## Crystals that contain potassium: density, mean nearest-neighbour distance and minimum direct gap

This table holds density, mean nearest-neighbour distance and minimum direct gap of 11 crystals that contain potassium. Each value is a PBE result from VASP.

| crystal | density (g/cm³) | mean nearest-neighbour distance (Å) | minimum direct gap (eV) |
|---|---|---|---|
| KZn4PO3 (P-6m2) | 4.30 | 2.11 | 0.48 |
| KNiO2 (I-42d) | 3.50 | 2.07 | 0.51 |
| K5NaTe3 (P-62m) | 2.46 | 3.29 | 1.12 |
| KTi2AlO6 (P4/mmm) | 3.72 | 2.05 | 1.23 |
| K2PdCl4 (P4/mmm) | 2.51 | 2.60 | 1.52 |
| KLiZrS3 (Cmcm) | 2.87 | 2.52 | 1.59 |
| KTaBi2O6 (P4mm) | 7.98 | 2.20 | 1.80 |
| KLaTi2O6 (I-42m) | 5.06 | 2.10 | 1.91 |
| K4P3Cl3 (Cm) | 1.43 | 2.71 | 1.94 |
| CsKLaAgCl6 (F-43m) | 3.13 | 2.98 | 3.62 |
| KNaHI (P4mm) | 2.40 | 2.66 | 3.71 |

The density ranges from 1.43 g/cm³ for K4P3Cl3 to 7.98 g/cm³ for KTaBi2O6. Density and mean nearest-neighbour distance tend to move in opposite directions. A higher density usually comes with a smaller mean nearest-neighbour distance. KTaBi2O6 and KNiO2 go against this. KTaBi2O6 has the higher density (7.98 g/cm³ against 3.50 g/cm³), yet its mean nearest-neighbour distance is larger: 2.20 Å against 2.07 Å. The same break shows for K5NaTe3 against K4P3Cl3. With the higher density, 2.46 g/cm³ against 1.43 g/cm³, K5NaTe3 still has a mean nearest-neighbour distance that is larger, 3.29 Å against 2.71 Å. Averaged over the 5 crystals that contain oxygen, the density comes to 4.91 g/cm³. Over the others it comes to 2.47 g/cm³.